## Computed effective electron mass, band gap and effective hole mass of selected crystals of four elements

Listed here are the effective electron mass, band gap and effective hole mass of 13 crystals of four elements, as obtained from PBE+D3 calculations run in CP2K 2026.2. The crystal structures had been relaxed with PBEsol before these calculations.

```
crystal        structure  electron mass (mₑ)  band gap (eV)  hole mass (mₑ)
AlInCdO4             R3m               0.227          1.069             2.6
AlGaIn2O6          P-6m2               0.236          1.851             1.8
La4AlGa3O12          R-3               0.542          4.176             1.7
Mg4SiGe3N8            P1               0.278          3.221             1.7
Mg4Si3GeN8            P1               0.332          3.783             1.5
Cs2LuAgI6          Fm-3m               0.212          2.176             0.5
Rb2LuAgI6          Fm-3m               0.217          2.175             0.5
Na2LuAgI6          Fm-3m               0.385          2.032             0.5
Al3InHg2Se8           C2               0.146          1.337             0.3
Mg3Zn5Cd2Te10         Pm               0.105          1.251             0.3
MgZn4CdSe6            C2               0.108          1.321             0.3
AlIn3Hg2Se8           C2               0.101          0.789             0.2
Mg2ZnHg2Te5           Cm               0.073          0.692             0.2
```

In most cases, the crystals with a larger effective electron mass are also those with a larger band gap. Compare AlInCdO4 with Al3InHg2Se8. The effective electron mass of AlInCdO4 is larger (0.227 mₑ against 0.146 mₑ), while its band gap is smaller (1.069 eV against 1.337 eV), contrary to the tendency. No crystal in the table exceeds the effective electron mass of La4AlGa3O12, which is 0.542 mₑ, and none falls below that of Mg2ZnHg2Te5, which is 0.073 mₑ. Whether each of these crystals can be made is not something these calculations answer. Some of them exist only on paper.